Table of density and lattice parameter a for crystals of space group P4_12_12 that contain oxygen

Listed below are 7 crystals of space group P4_12_12 that contain oxygen with their density and lattice parameter a, calculated in UPET 0.3.1 at the PET-OMat-S level. The mean atomic mass follows from the chemical formula and is not a result of the calculations.

```
crystal,density (g/cm³),a (Å),mean atomic mass (u)
TeO2,5.61,4.9761,53.2
SiO2,2.18,5.0808,20.0
GeO2,3.68,5.0919,34.9
NaFeO2,3.15,5.6676,27.7
CO2,3.12,4.0783,14.7
SeO2,3.77,5.2154,37.0
LiAlO2,2.55,5.2179,16.5
```

In this set, the lattice parameter a does not follow the density in any clear way. Replacing one element by the next one down its group gives the series CO2 4.0783 Å, SiO2 5.0808 Å, GeO2 5.0919 Å. The lattice parameter a increases at each step. Of all entries, NaFeO2 has the largest lattice parameter a (5.6676 Å) and CO2 the smallest lattice parameter a (4.0783 Å).